Calculated density of states near the Fermi level and net spin moment per atom of crystals that contain silicon

For 6 crystals that contain silicon, the density of states near the Fermi level and net spin moment per atom given here were calculated with HSE06, using the unnamed plane-wave code. All structures used here were previously relaxed with PBEsol. The mean atomic mass is included for reference. It is derived from the composition, not calculated.

| crystal | DOS within 0.2 eV of the Fermi level (states/eV per atom) | mean atomic mass (u) | net moment per atom (μB) |
|---|---|---|---|
| MnCo2Si (Heusler) | 0.20 | 50 | 1.259 |
| Co2ReSi (Heusler) | 0.23 | 83 | 1.235 |
| MnNiSi (P6_3/mmc) | 0.26 | 47 | 1.284 |
| Mn3Si (P6_3/mmc) | 0.29 | 48 | 2.379 |
| Mn2SiGe (P2_1) | 0.30 | 53 | 1.198 |
| Fe2Si (P-3m1) | 0.33 | 47 | 1.480 |

Crystals with a higher mean atomic mass tend, on the whole, to have a smaller net spin moment per atom. Mn3Si and MnNiSi illustrate that the relation is not strict: Mn3Si has the higher mean atomic mass of the two (48 u against 47 u), yet the larger net spin moment per atom (2.379 μB against 1.284 μB).